The following table gathers 14 crystals that contain indium, together with their minimum direct gaps as calculated at the PBEsol level in SIESTA 5.4.2. The crystal structures used here had been relaxed beforehand with r2SCAN. The mean atomic mass is included for comparison. It follows from the formula rather than from any calculation.

```
crystal,structure,minimum direct gap (eV),mean atomic mass (u)
Ba2TaInO6,Fm-3m,4.19,66.6
NbInO4,C2/m,3.72,45.3
ScInO3,R32,3.07,41.6
In6WO12,R-3,2.09,56.0
ZrIn2PbO6,R32,2.07,62.4
YGaIn2O6,P-6m2,1.60,48.4
LuGaIn2O6,P-6m2,1.45,57.0
YScIn2N4,I-4m2,1.19,52.4
YScIn2N4,Pm,1.13,52.4
Sc2GaInSe6,R3,1.01,74.8
In2O3,Ia-3,0.99,55.5
Ga6InN7,R3m,0.77,45.1
Al2GaInSb4,Cm,0.40,90.7
Sc2AlInN4,P4mm,0.34,36.0
```

The mean atomic mass and the minimum direct gap do not appear to be related in any clear way for these crystals.